Crystals with the cubic perovskite structure and their lattice parameter a, maximum zone-centre phonon frequency without LO shift and minimum optical phonon frequency

Below are 10 crystals with the cubic perovskite structure. Their lattice parameter a, maximum zone-centre phonon frequency without LO shift and minimum optical phonon frequency were calculated with PBEsol. The program was SIESTA 5.4.2.

\begin{tabular}{lrrr}
\hline
crystal & a (Å) & max. phonon at Γ, no LO shift (cm⁻¹) & min. optical phonon at Γ (cm⁻¹) \\
\hline
MoPbO3 & 3.9786 & 596.5 & 63.3 \\
CaTaO3 & 3.9845 & 684.0 & -68.5 \\
KCdI3 & 5.9017 & 123.5 & -34.0 \\
SrAuH3 & 3.9158 & 985.5 & 88.2 \\
CsCdF3 & 4.4590 & 387.7 & 79.9 \\
CaMoO3 & 3.9165 & 709.8 & -37.3 \\
BaPbO3 & 4.3206 & 571.6 & -52.1 \\
PbTiO3 & 3.9310 & 491.9 & -130.4 \\
BaRuO3 & 3.9910 & 542.6 & 147.2 \\
TaPbO3 & 4.0438 & 554.3 & 73.2 \\
\hline
\end{tabular}

No crystal in the table has a lattice parameter a above that of KCdI3, which is 5.9017 Å. No crystal has one below that of SrAuH3, which is 3.9158 Å. The lattice parameter a and the maximum zone-centre phonon frequency without LO shift tend to move in opposite directions. There may be exceptions. Not every pair follows the trend. For BaPbO3, the lattice parameter a is 4.3206 Å and the maximum zone-centre phonon frequency without LO shift is 571.6 cm⁻¹. For PbTiO3, they are 3.9310 Å and 491.9 cm⁻¹. So BaPbO3 has the larger lattice parameter a but the higher maximum zone-centre phonon frequency without LO shift. The lattice parameter a of MoPbO3 is 3.9786 Å, close to the 3.9158 Å of SrAuH3. Yet the maximum zone-centre phonon frequency without LO shift of MoPbO3 is 596.5 cm⁻¹, while that of SrAuH3 is 985.5 cm⁻¹. The mean lattice parameter a is 4.0237 Å for the 7 crystals that contain oxygen. It is 4.7588 Å for the others.

Check the phonon table for negative frequencies. Each one stands for an imaginary frequency. Their presence means that this form of the structure is not stable.